### Formation energy, mean nearest-neighbour distance, transverse speed of sound and Young's modulus for a set of crystals of three elements

The table below lists the formation energy, mean nearest-neighbour distance, transverse speed of sound and Young's modulus of 15 crystals of three elements, calculated with PET-MAD-S 1.6 in UPET.

| crystal | structure | formation energy (eV/atom) | mean nearest-neighbour distance (Å) | transverse speed of sound (km/s) | Young's modulus (GPa) |
|---|---|---|---|---|---|
| Ta3Al2C5 | C2/m | −0.4225 | 2.150 | 4.35 | 476 |
| ZrTaN2 | C2/m | −1.6242 | 2.222 | 4.04 | 432 |
| Ta5NbN6 | Cm | −1.2990 | 2.076 | 3.61 | 421 |
| ScAlN2 | R-3m | −1.7982 | 2.106 | 6.36 | 409 |
| TaNbC2 | P4/mmm | −0.7160 | 2.238 | 3.49 | 340 |
| Hf4NbN5 | I4/mmm | −1.7682 | 2.228 | 2.89 | 275 |
| Nb4W3Mo | Pm | −0.0374 | 2.770 | 2.25 | 169 |
| HfNF | P-1 | −2.7440 | 2.057 | 2.33 | 124 |
| Al5As2P3 | Imm2 | −0.6829 | 2.388 | 3.90 | 111 |
| Al5Sb2P3 | Cm | −0.4843 | 2.438 | 3.39 | 95 |
| HfPt4Ge | P-6m2 | −0.6351 | 2.651 | 1.30 | 84 |
| LaPtSb | P-6m2 | −1.3008 | 2.885 | 1.67 | 74 |
| GaCuTe2 | P4/mmm | −0.0756 | 2.823 | 1.99 | 73 |
| Ga3In2Sb5 | Imm2 | −0.2240 | 2.692 | 2.12 | 63 |
| CsTlF2 | P4/mmm | −2.3404 | 2.904 | 1.37 | 31 |

The highest transverse speed of sound in the table belongs to ScAlN2 (6.36 km/s), the lowest to HfPt4Ge (1.30 km/s). Crystals with a higher Young's modulus mostly have a higher transverse speed of sound as well, though not in every case. Against the tendency, Hf4NbN5 shows a higher Young's modulus than Al5As2P3 (275 GPa vs. 111 GPa), while its transverse speed of sound is lower (2.89 km/s vs. 3.90 km/s). Comparing Nb4W3Mo with Al5Sb2P3 gives another exception. The Young's modulus is higher for Nb4W3Mo (169 GPa, compared with 95 GPa for Al5Sb2P3), yet the transverse speed of sound of Nb4W3Mo is lower (2.25 km/s, compared with 3.39 km/s for Al5Sb2P3). Averaged over the 4 crystals that contain aluminium, the transverse speed of sound is 4.50 km/s, against 2.46 km/s for the rest.